Electron affinity, ionisation energy and minimum direct gap for a set of films with (010) faces

The table lists electron affinity, ionisation energy and minimum direct gap for 9 films with (010) faces. All values were calculated with RPBE in GPAW 26.7.0. All structures come from an earlier relaxation with PBEsol.

| crystal | crystal structure | film | electron affinity (eV) | ionisation energy (eV) | minimum direct gap (eV) |
|---|---|---|---|---|---|
| AlInCu2O4(010) | C2/m | 6.1 Å | 3.96 | 4.44 | 0.478 |
| Ga4Sb2AsP(010) | Cm | 8.3 Å | 3.69 | 4.61 | 1.387 |
| AlGa3As2P2(010) | Cm | 9.8 Å | 4.13 | 5.06 | 1.382 |
| AlIn2P3(010) | Imm2 | 6.1 Å | 4.46 | 5.15 | 1.038 |
| BaCSNCl(010) | P2_1/m | 6.9 Å | 1.52 | 5.28 | 3.904 |
| GaInN2(010) | Cm | 8.4 Å | 4.46 | 5.32 | 0.861 |
| AlInAsP(010) | Cc | 4.1 Å | 3.36 | 5.33 | 2.124 |
| Al5As2P3(010) | Imm2 | 9.8 Å | 4.55 | 5.54 | 1.257 |
| HfTiO4(010) | P2_12_12 | 10.1 Å | 3.80 | 6.63 | 2.837 |

- BaCSNCl(010) has the largest minimum direct gap in the table, at 3.904 eV. AlInCu2O4(010) has the smallest, at 0.478 eV.
- As a tendency, a larger minimum direct gap goes with a smaller electron affinity.
- Al5As2P3(010) and AlInCu2O4(010) go against the tendency. The minimum direct gap is larger for Al5As2P3(010), at 1.257 eV against 0.478 eV. Its electron affinity is still larger, at 4.55 eV against 3.96 eV.
- Averaged over the 4 crystals that contain indium, the minimum direct gap is 1.125 eV. The remaining crystals give 2.153 eV.